This section collects maximum zone-centre phonon frequency without LO shift and mean nearest-neighbour distance for 6 crystals of space group P-4m2. The values are results of PBEsol calculations carried out with SIESTA 5.4.2. The mean atomic mass requires no calculation of the crystal. It is obtained from the formula alone.

```
crystal  max. phonon at Γ, no LO shift (cm⁻¹)  mean atomic mass (u)  mean nearest-neighbour distance (Å)
Pb2TeSe                                 125.1                   155                                3.003
ZnCdTe2                                 189.9                   108                                2.678
ZnCdSe2                                 231.5                    84                                2.525
GaBP2                                   683.3                    36                                2.115
AlBP2                                   675.1                    25                                2.121
Si3C                                    638.4                    24                                2.058
```

When the crystals are compared pairwise, the one with the larger mean nearest-neighbour distance mostly has the lower maximum zone-centre phonon frequency without LO shift. Against this trend, GaBP2 has a larger mean nearest-neighbour distance than Si3C (2.115 Å versus 2.058 Å), and still the maximum zone-centre phonon frequency without LO shift of GaBP2 is higher: 683.3 cm⁻¹ against 638.4 cm⁻¹. Of all entries, Pb2TeSe shows the lowest maximum zone-centre phonon frequency without LO shift, 125.1 cm⁻¹, and GaBP2 the highest, 683.3 cm⁻¹.